Point defects in crystals that contain magnesium: density of states near the Fermi level, change in volume per atom and distance to the site's neighbours

Here are 11 point defects in crystals that contain magnesium, each with its density of states near the Fermi level, change in volume per atom and distance to the site's neighbours as calculated by PBEsol. The calculations were run in VASP.

```
crystal	crystal structure	defect	DOS within 0.4 eV of the Fermi level (states/eV per atom)	change in volume (%)	mean distance to neighbours (Å)
MgSnSb2	R3m	25% Cu	0.28	-4.4	2.511
Mg2Sc	P6_3/mmc	25% Al	0.95	-5.1	3.062
LaMg4Si3	P4/mmm	Sb-doped, cell of 32 atoms	0.34	2.1	2.873
MgZn2	P6_3/mmc	In-doped, cell of 36 atoms	0.27	0.8	3.073
Mg	hcp	Pb-doped, cell of 36 atoms	0.38	0.5	3.205
MgAl2Cu	Cmcm	Co-doped, cell of 32 atoms	0.32	-0.6	2.516
MgGaAu	P-62m	16.7% In	0.34	4.5	2.859
La2MgNi2	P4/mbm	25% Zn	0.78	4.5	2.599
Mg4GaBi	R-3m	14.3% Pb	0.19	-0.3	2.958
MgZnAg6	P4/mmm	Al-doped, cell of 32 atoms	0.28	-0.6	2.844
BaMg2Tl	Heusler	Hg-doped, cell of 32 atoms	0.41	-0.8	3.199
```

The distance to the site's neighbours does not appear to follow the density of states near the Fermi level in any clear way for this set of crystals. The largest distance to the site's neighbours belongs to Pb-doped Mg (3.205 Å), while MgSnSb2 with 25% Cu has the smallest (2.511 Å).